Listed here are 14 crystals that contain antimony with their volume per atom, density and formation energy. The values were calculated with r2SCAN+rVV10, using VASP. The mean atomic mass is not a calculated result but follows directly from the formula.

| crystal | mean atomic mass (u) | volume per atom (Å³) | density (g/cm³) | formation energy (eV/atom) |
|---|---|---|---|---|
| SnSb (rock salt) | 120 | 28.543 | 7.0 | −0.001 |
| Bi3SbSe4S2 (Cm) | 113 | 27.627 | 6.8 | −0.413 |
| SbAsTe2Se (R3m) | 106 | 28.755 | 6.1 | −0.115 |
| Li2NbSbO6 (R-3) | 32 | 10.511 | 5.1 | −2.343 |
| PbSb2Te4 (R-3m) | 137 | 33.347 | 6.8 | −0.228 |
| GeSb2Te2S2 (R3m) | 91 | 26.961 | 5.6 | −0.123 |
| Ge3Sb2Te4Se2 (R3m) | 103 | 27.900 | 6.1 | −0.086 |
| GaSbTe2Se (R3m) | 105 | 28.256 | 6.2 | −0.235 |
| Ge2BiSbTe5 (P3m1) | 124 | 30.655 | 6.7 | −0.123 |
| InSb (wurtzite) | 118 | 34.768 | 5.6 | −0.192 |
| PdSb4 (Ccce) | 119 | 24.987 | 7.9 | −0.017 |
| B3SbN2 (R32) | 30 | 14.559 | 3.5 | −0.409 |
| ScSbSe3 (R3m) | 81 | 25.543 | 5.2 | −1.097 |
| PbBiSbSe4 (R3m) | 122 | 28.440 | 7.1 | −0.407 |

No crystal in the table exceeds the volume per atom of InSb, which is 34.768 Å³, and none falls below that of Li2NbSbO6, which is 10.511 Å³. On the whole, the volume per atom is larger where the mean atomic mass is higher.

One exception is PdSb4: its mean atomic mass of 119 u is higher than the 103 u of Ge3Sb2Te4Se2, but its volume per atom, 24.987 Å³, is smaller than that of Ge3Sb2Te4Se2, 27.900 Å³. With a mean atomic mass of 118 u, InSb nearly matches PdSb4 (119 u). Its volume per atom of 34.768 Å³, however, is clearly different from the 24.987 Å³ of PdSb4.